# Table of band gaps for crystals that contain nitrogen

Here we list 7 crystals that contain nitrogen together with their band gaps. The values are results of TASK calculations that we run in VASP. A relaxation with rVV10 provides the crystal structures for these calculations. The mean atomic mass is not a calculated result. It follows from the formula.

```
crystal             band gap (eV)  mean atomic mass (u)
AgCSN (P2_1/m)              2.911                    41
H4CN2O (P2_12_12)           6.734                     8
H4SeCN2 (P2_12_12)          3.664                    15
H4CSN2 (P2_12_12)           4.098                    10
AgCNO (P2_1/m)              4.172                    37
TeH4CN2 (P2_12_12)          2.934                    21
Ag2C2SN2O (Pm)              2.785                    39
```

The table places H4CN2O at one end of the band gap range, with 6.734 eV, and Ag2C2SN2O at the other, with 2.785 eV. Crystals with a larger band gap mostly have a lower mean atomic mass. Compare AgCNO with H4SeCN2: AgCNO has the larger band gap, 4.172 eV against 3.664 eV, while its mean atomic mass of 37 u is higher than the 15 u of H4SeCN2. With 2.911 eV and 2.934 eV, AgCSN and TeH4CN2 hardly differ in band gap. Their mean atomic masses, 41 u and 21 u, differ clearly. Whether all of these crystals can be made remains open, since calculations of this kind do not show it. Some exist only on paper.